## The density, density of states near the Fermi level and maximum atomic spin moment of crystals of space group R3

Calculations with PBEsol, carried out in VASP 6.6.1, provide the density, density of states near the Fermi level and maximum atomic spin moment of the 13 crystals of space group R3 listed in the table below. It should be kept in mind that the mean atomic mass follows from the formula and is therefore not an outcome of the calculations. Whether each of these crystals can actually be prepared is not determined by calculations of this type, and several exist only on paper.

| crystal | mean atomic mass (u) | density (g/cm³) | DOS within 0.2 eV of the Fermi level (states/eV per atom) | max. spin moment of an atom (μB) |
|---|---|---|---|---|
| MnAlBi2O6 | 59.59 | 8.55 | 0.296 | 3.6 |
| FeSnBi2O6 | 68.85 | 8.64 | 0.361 | 3.6 |
| Sc2NiBiO6 | 45.36 | 6.47 | 0.412 | 0.8 |
| NbMn2FeO6 | 35.46 | 5.69 | 0.415 | 4.0 |
| TiV2RuO6 | 34.68 | 5.81 | 0.482 | 1.7 |
| FeNiBi2O6 | 62.85 | 9.23 | 0.487 | 2.0 |
| MnCo3Si3Pb | 65.40 | 8.65 | 0.590 | 1.6 |
| Cu2SiGeO6 | 32.38 | 5.76 | 0.594 | 0.6 |
| Co3RuSi4 | 48.78 | 7.21 | 0.604 | 0.2 |
| FeRuSb2O6 | 49.64 | 6.82 | 0.643 | 3.6 |
| Fe3SO6 | 29.56 | 4.20 | 0.713 | 3.6 |
| MnCo3Sn3Pb | 99.38 | 10.28 | 0.836 | 2.6 |
| Co3Ni3Pd | 65.61 | 9.86 | 1.045 | 1.7 |

No clear connection between the maximum atomic spin moment and the density of states near the Fermi level can be discerned in these data.